Using PW91 in Quantum ESPRESSO 7.5, we calculated the electron affinity, band gap and ionisation energy of 10 films with (11-20) faces, and the results are collected in the table below. Before any of these values were calculated, the structures were relaxed using PBEsol.

```
crystal,crystal structure,film,electron affinity (eV),band gap (eV),ionisation energy (eV)
BeO(11-20),wurtzite,8.1 Å,1.4,5.995,7.41
Y2Al3Ga5N10(11-20),–,"8 Å, Y at the surface",2.0,1.737,3.74
LaAlO3(11-20),R-3c,10.7 Å,2.5,3.835,6.29
CaZn2SbAs(11-20),P3m1,8.5 Å,3.4,0.759,4.11
MgZn2S3(11-20),P3m1,7.7 Å,3.4,2.737,6.18
Pb2SeS(11-20),R-3m,8.5 Å,3.5,1.191,4.67
GaAlN2(11-20),–,"8 Å, Al at the surface",3.6,2.178,5.74
Al3Ga5In2N10(11-20),–,"8 Å, In at the surface",4.1,1.459,5.51
BiP(11-20),R3m,10.2 Å,4.2,0.281,4.51
InN(11-20),wurtzite,3.5 Å,4.4,1.116,5.55
```

For ionisation energy, BeO(11-20) sits at the upper end of the table with 7.41 eV and Y2Al3Ga5N10(11-20) at the lower end with 3.74 eV. As a loose trend, the band gap is larger in those crystals whose ionisation energy is higher. One pair that breaks the pattern is InN(11-20) and Y2Al3Ga5N10(11-20). Although InN(11-20) has a higher ionisation energy (5.55 eV, compared with 3.74 eV for Y2Al3Ga5N10(11-20)), its band gap is smaller (1.116 eV, compared with 1.737 eV).